We calculated the effective electron mass and effective hole mass of 8 crystals of three elements with LDA, using PySCF, and the results are listed below. Structure relaxation was done beforehand, using r2SCAN.

| crystal | structure | electron mass (mₑ) | hole mass (mₑ) |
|---|---|---|---|
| KPbBr3 | cubic perovskite | 0.18 | 0.1 |
| RbPbBr3 | cubic perovskite | 0.18 | 0.1 |
| CsPbBr3 | cubic perovskite | 0.19 | 0.1 |
| GaTlS2 | I4/mcm | 0.29 | 0.7 |
| AlAuS2 | P6_3/mmc | 0.29 | 0.6 |
| SrCa2S3 | P-3m1 | 0.39 | 0.5 |
| HfSiO4 | P-42_1m | 1.30 | 2.1 |
| SiSn3C4 | P-43m | 3.49 | 0.5 |

Crystals with a larger effective electron mass tend to have a larger effective hole mass as well, though not in every case. An example that breaks the pattern: SiSn3C4 (effective electron mass 3.49 mₑ, effective hole mass 0.5 mₑ) and GaTlS2 (effective electron mass 0.29 mₑ, effective hole mass 0.7 mₑ). Although the effective electron mass of SiSn3C4 is larger, its effective hole mass is smaller.